Calculations with PET-OMat-S in UPET supplied the lattice parameter a and Young's modulus for the 14 crystals of the Cu3Au type listed here.

```
crystal   a (Å)  Young's modulus (GPa)
Mg3Hg    4.4062                     37
Pt3Pb    4.1279                    112
YPd3     4.1256                    127
ScGa3    4.1238                     90
Ti3Ag    4.0947                     70
ZrZn3    4.0710                     99
ScPd3    4.0069                    138
NiAg3    3.9966                     86
HfIr3    3.9653                    394
CuPd3    3.8713                    131
CuIr3    3.8359                    214
Al3Co    3.7874                    161
AlCo3    3.5720                    120
MnCo3    3.4573                    303
```

Of all the entries, Mg3Hg shows the largest lattice parameter a and MnCo3 the smallest: 4.4062 Å against 3.4573 Å. Where the Young's modulus is higher, the lattice parameter a is generally smaller. The tendency does not hold everywhere. For YPd3, the Young's modulus is 127 GPa, above the 86 GPa of NiAg3, but the lattice parameter a of YPd3, 4.1256 Å, is larger than that of NiAg3, 3.9966 Å. HfIr3 and AlCo3 form another exception: HfIr3 has the higher Young's modulus (394 GPa against 120 GPa), yet its lattice parameter a of 3.9653 Å is larger than the 3.5720 Å of AlCo3. Those 3 crystals that contain cobalt average 3.6056 Å in lattice parameter a, while the remaining ones average 4.0568 Å.